The table lists the mean nearest-neighbour distance and surface energy of 11 films that contain copper, all calculated with PBEsol in GPAW.

| crystal | crystal structure | film | mean nearest-neighbour distance (Å) | surface energy (J/m²) |
|---|---|---|---|---|
| Cu5Pt(10-10) | P-3m1 | 6.8 Å | 2.47 | 1.85 |
| TiCu(11-20) | WC type | 4.0 Å | 2.57 | 1.77 |
| Al3Cu(010) | C2/m | 5.6 Å | 2.59 | 1.15 |
| CuPdSn2(010) | Pnnm | 7.0 Å | 2.59 | 1.07 |
| MgCuAs(001) | P4/nmm | 6.2 Å | 2.64 | 0.66 |
| Cu4SO(110) | P-43m | 6.4 Å | 1.94 | 0.64 |
| Li2AlCuAs2(11-20) | R3m | 6.2 Å | 2.45 | 0.57 |
| Cu2SnS3(010) | Cc | 5.7 Å | 2.28 | 0.49 |
| Cu2GeSe3(010) | Cc | 11.7 Å | 2.37 | 0.43 |
| Cu2AsCl(11-20) | P3m1 | 8.3 Å | 2.26 | 0.19 |
| CuCl(110) | zinc blende | 9.4 Å | 2.26 | 0.02 |

The mean nearest-neighbour distance ranges from 1.94 Å for Cu4SO(110) up to 2.64 Å for MgCuAs(001). On the whole, the mean nearest-neighbour distance is larger where the surface energy is higher, although the rule is not strict. Cu5Pt(10-10) and MgCuAs(001) provide a counterexample. The surface energy of Cu5Pt(10-10) is higher (1.85 J/m² against 0.66 J/m²), but the mean nearest-neighbour distance of Cu5Pt(10-10) is smaller (2.47 Å against 2.64 Å). The comparison of Cu4SO(110) and Cu2GeSe3(010) gives one more exception, because Cu4SO(110) has the higher surface energy (0.64 J/m² against 0.43 J/m²) and still a mean nearest-neighbour distance that is smaller, namely 1.94 Å for Cu4SO(110) compared with 2.37 Å for Cu2GeSe3(010).